The table lists the longitudinal speed of sound, Poisson's ratio and Young's modulus of 8 crystals of space group Pbcn, calculated with PBEsol in VASP. The column of mean atomic mass is derived from the formula rather than calculated.

\begin{tabular}{lrrrr}
\hline
crystal & mean atomic mass (u) & longitudinal speed of sound (km/s) & Poisson's ratio & Young's modulus (GPa) \\
\hline
SiO2 & 20.03 & 11.9 & 0.2113 & 537.6 \\
MgF2 & 20.77 & 7.1 & 0.2799 & 124.9 \\
TiO2 & 26.62 & 8.8 & 0.3249 & 233.9 \\
NbAlO4 & 30.65 & 8.9 & 0.2913 & 303.4 \\
ZnF2 & 34.46 & 5.5 & 0.3614 & 88.8 \\
CaCl2 & 36.99 & 4.4 & 0.3457 & 28.1 \\
SnO2 & 50.24 & 6.5 & 0.3069 & 211.4 \\
PbO2 & 79.73 & 4.1 & 0.3329 & 110.1 \\
\hline
\end{tabular}

No crystal in the table exceeds the Young's modulus of SiO2 (537.6 GPa), and none falls below that of CaCl2 (28.1 GPa). On the whole, the Young's modulus rises with the longitudinal speed of sound, though not in every case. An exception is MgF2: its longitudinal speed of sound is higher than that of SnO2 (7.1 km/s against 6.5 km/s), yet its Young's modulus is lower (124.9 GPa against 211.4 GPa).